The table below gives net spin moments per atom for 15 crystals of three elements, calculated with PBE using VASP 6.6.1. The column with the mean atomic mass was not calculated. It is simply worked out from the chemical formula.

| crystal | structure | mean atomic mass (u) | net moment per atom (μB) |
|---|---|---|---|
| YAl4Fe8 | I4/mmm | 50 | 1.18 |
| TiFe2O4 | spinel | 32 | 1.14 |
| Fe3AgB2 | P6_422 | 50 | 0.99 |
| Co2NiAg | P4mm | 71 | 0.96 |
| TiCrS2 | P-3m1 | 41 | 0.76 |
| NaCoF3 | Cmcm | 28 | 0.60 |
| Cr5Cu4Ge4 | I4/m | 62 | 0.58 |
| Zn2FeSi | Heusler | 54 | 0.50 |
| CoP2O6 | C2/c | 24 | 0.33 |
| NbCr2As12 | C2/c | 73 | 0.20 |
| BaNiP | P2_13 | 76 | 0.00 |
| LuNi4C4 | P4_2/n | 51 | 0.00 |
| Hf2Cr3Ru | P6_3/mmc | 102 | 0.00 |
| Lu5NiPb3 | P6_3/mcm | 173 | 0.00 |
| Lu3Ni2Sn2 | Pbcm | 126 | 0.00 |

The mean atomic mass and the net spin moment per atom mostly move in opposite directions: a higher mean atomic mass usually comes with a smaller net spin moment per atom. Compare Co2NiAg with CoP2O6. Although Co2NiAg has the higher mean atomic mass (71 u, against 24 u), its net spin moment per atom of 0.96 μB is larger than the 0.33 μB of CoP2O6. The same happens for YAl4Fe8 and NaCoF3. Although YAl4Fe8 has a higher mean atomic mass (50 u, against 28 u for NaCoF3), its net spin moment per atom is larger, at 1.18 μB compared with 0.60 μB. The 4 crystals that contain iron have a mean net spin moment per atom of 0.95 μB. The others have a mean of 0.31 μB.